# Table of volume per atom, elastic constant C44 and elastic constant C33 for crystals that contain tantalum

For 20 crystals that contain tantalum I computed volume per atom, elastic constant C44 and elastic constant C33 at the PBEsol level in GPAW 26.7.0. The table gives the values.

<table>
<tr><th>crystal</th><th>structure</th><th>volume per atom (Å³)</th><th>C44 (GPa)</th><th>C33 (GPa)</th></tr>
<tr><td>TaNbV2C4</td><td>P4/mmm</td><td>10.04</td><td>174.6</td><td>706.4</td></tr>
<tr><td>YTaSiGeO8</td><td>I-4</td><td>10.27</td><td>54.2</td><td>302.4</td></tr>
<tr><td>ScTaSi2O8</td><td>I-4m2</td><td>10.43</td><td>108.3</td><td>492.1</td></tr>
<tr><td>TiTaC2</td><td>P4/mmm</td><td>10.50</td><td>195.4</td><td>722.6</td></tr>
<tr><td>TaN</td><td>WC type</td><td>10.65</td><td>256.3</td><td>859.6</td></tr>
<tr><td>ZrTaN2</td><td>P-3m1</td><td>11.34</td><td>190.5</td><td>655.5</td></tr>
<tr><td>ZrTaC2</td><td>P4/mmm</td><td>11.72</td><td>186.0</td><td>668.6</td></tr>
<tr><td>TaRuN</td><td>P4/nmm</td><td>11.80</td><td>144.8</td><td>463.1</td></tr>
<tr><td>TaNbC2</td><td>P-6</td><td>11.89</td><td>133.3</td><td>535.6</td></tr>
<tr><td>TaAlCo2</td><td>P4/mmm</td><td>12.54</td><td>126.8</td><td>327.7</td></tr>
<tr><td>TaWN</td><td>P3m1</td><td>12.64</td><td>111.2</td><td>452.4</td></tr>
<tr><td>Cs2TaNbO6</td><td>P4/mmm</td><td>13.76</td><td>115.7</td><td>368.6</td></tr>
<tr><td>TaVRu2</td><td>P4/mmm</td><td>14.34</td><td>82.6</td><td>362.8</td></tr>
<tr><td>TaSi2</td><td>I4/mmm</td><td>14.46</td><td>195.0</td><td>432.5</td></tr>
<tr><td>TaAl2Cu</td><td>P4/mmm</td><td>14.62</td><td>102.2</td><td>258.6</td></tr>
<tr><td>TaAs2</td><td>I4/mmm</td><td>16.34</td><td>76.6</td><td>295.4</td></tr>
<tr><td>Ta2PtW</td><td>P4/mmm</td><td>16.45</td><td>113.6</td><td>331.2</td></tr>
<tr><td>TaSF2</td><td>P4/mmm</td><td>19.18</td><td>28.0</td><td>385.8</td></tr>
<tr><td>TaSe4</td><td>P4/mcc</td><td>22.05</td><td>26.7</td><td>139.7</td></tr>
<tr><td>TaTe4</td><td>P4/mcc</td><td>28.51</td><td>11.2</td><td>97.2</td></tr>
</table>

The highest elastic constant C33 in the table belongs to TaN (859.6 GPa), the lowest to TaTe4 (97.2 GPa). In most cases I see a higher elastic constant C44 go along with a higher elastic constant C33. This does not hold for ScTaSi2O8 and TaAlCo2. Although ScTaSi2O8 has the higher elastic constant C33 (492.1 GPa against 327.7 GPa), its elastic constant C44 of 108.3 GPa is lower than that of TaAlCo2, 126.8 GPa. I separated the 4 crystals that contain carbon from the rest. Their mean elastic constant C33 is 658.3 GPa, that of the rest 389.0 GPa.